## Comparing crystals that contain carbon by band gap and Young's modulus

Using PBE in the unnamed code, we calculated the band gap and Young's modulus of 13 crystals that contain carbon, and the results are collected in the table below.

| crystal | structure | band gap (eV) | Young's modulus (GPa) |
|---|---|---|---|
| Ta6C2N | P312 | 0.00 | 364 |
| Ta2NbC3 | P-3m1 | 0.00 | 516 |
| HfTaC2 | P4/mmm | 0.00 | 491 |
| Zr2NbMoC4 | C2/m | 0.00 | 457 |
| TiWC2 | P4/mmm | 0.00 | 534 |
| Co3HgC | Pm-3m | 0.00 | 243 |
| ScIn3C3 | P6_3/mmc | 0.32 | 168 |
| SiC | R-3m | 0.43 | 376 |
| TiSiC2 | P-4m2 | 0.44 | 166 |
| GeC | R-3m | 0.52 | 299 |
| TiZnCS | R3m | 0.54 | 72 |
| SiPbC2 | P3m1 | 0.62 | 226 |
| SiGe2Sn3C6 | Cm | 1.18 | 260 |

The 4 crystals that contain silicon have a mean band gap of 0.67 eV, against 0.15 eV for the rest. As a loose trend, the Young's modulus is lower in those crystals whose band gap is larger. The comparison of SiC with Co3HgC goes against the trend. With 0.43 eV to 0.00 eV, SiC has the larger band gap, but with 376 GPa to 243 GPa, its Young's modulus is the higher of the two. A further exception comes from SiGe2Sn3C6 and TiSiC2. The band gap of SiGe2Sn3C6 is larger, 1.18 eV compared with 0.44 eV, but its Young's modulus of 260 GPa is higher than the 166 GPa found for TiSiC2.